**A look at density and mean nearest-neighbour distance in crystals of space group P6_3/mmc that contain carbon**

For 8 crystals of space group P6_3/mmc that contain carbon, the density and mean nearest-neighbour distance listed here come from calculations with PET-OMat-S, carried out in UPET. The mean atomic mass listed in the table is not a result of the calculations. It follows directly from the chemical formula.

```
crystal,density (g/cm³),mean nearest-neighbour distance (Å),mean atomic mass (u)
Ta3C2,14.017,2.1757,113.4
Hf2PbC,13.137,2.5054,144.0
Hf2ZnC,10.901,2.4457,108.6
HfC,10.631,2.2227,95.3
LuIn3C3,8.091,2.3180,79.4
Zr2VC,6.253,2.4570,61.4
Ti2GeC,5.573,2.2823,45.1
Ti3GeC2,5.358,2.2229,40.0
```

Ta3C2 has the smallest mean nearest-neighbour distance in the table (2.1757 Å), and Hf2PbC the largest (2.5054 Å). No consistent relation between the mean nearest-neighbour distance and the mean atomic mass emerges from these values. Close as Hf2ZnC and Zr2VC are in mean nearest-neighbour distance (2.4457 Å and 2.4570 Å), they stand well apart in mean atomic mass: 108.6 u for Hf2ZnC, 61.4 u for Zr2VC.